Calculated values of the shear modulus, elastic constant C13 and volume per atom are reported here for 17 crystals of space group P4/nmm. All calculations were carried out in UPET at the PET-OMat-S level.

| crystal | shear modulus (GPa) | C13 (GPa) | volume per atom (Å³) |
|---|---|---|---|
| LiBeAs | 41.17 | 24.6 | 14.5 |
| LaVBN | 72.20 | 48.5 | 14.2 |
| YTiGa | 32.88 | 44.7 | 21.8 |
| MoO3 | 61.23 | 50.1 | 14.6 |
| LiBeBi | 15.74 | 19.1 | 19.0 |
| TaPt | 81.50 | 163.6 | 17.0 |
| KMgAs | 17.70 | 14.5 | 27.5 |
| ZrInCuBi | 27.99 | 69.4 | 21.3 |
| NaAgSe | 16.70 | 24.5 | 22.4 |
| ZrTiCu | 34.12 | 84.8 | 17.5 |
| MoSiGe | 132.51 | 79.2 | 14.5 |
| CuAuSb | 19.58 | 89.9 | 19.1 |
| TaRh | 57.12 | 164.8 | 16.3 |
| ThAl2Au2 | 48.98 | 89.2 | 20.4 |
| NaEuInHg | 12.22 | 20.3 | 28.2 |
| CaMnZn | 18.62 | 28.5 | 21.5 |
| ZrAgGe2 | 48.57 | 66.3 | 18.4 |

For NaEuInHg a volume per atom of 28.2 Å³ was obtained, the largest in the set, and for LaVBN one of 14.2 Å³, the smallest. Where the shear modulus is higher, the volume per atom is mostly smaller. One exception is given by YTiGa, whose shear modulus (32.88 GPa) is higher than that of LiBeBi (15.74 GPa) while its volume per atom (21.8 Å³) is larger than that of LiBeBi (19.0 Å³).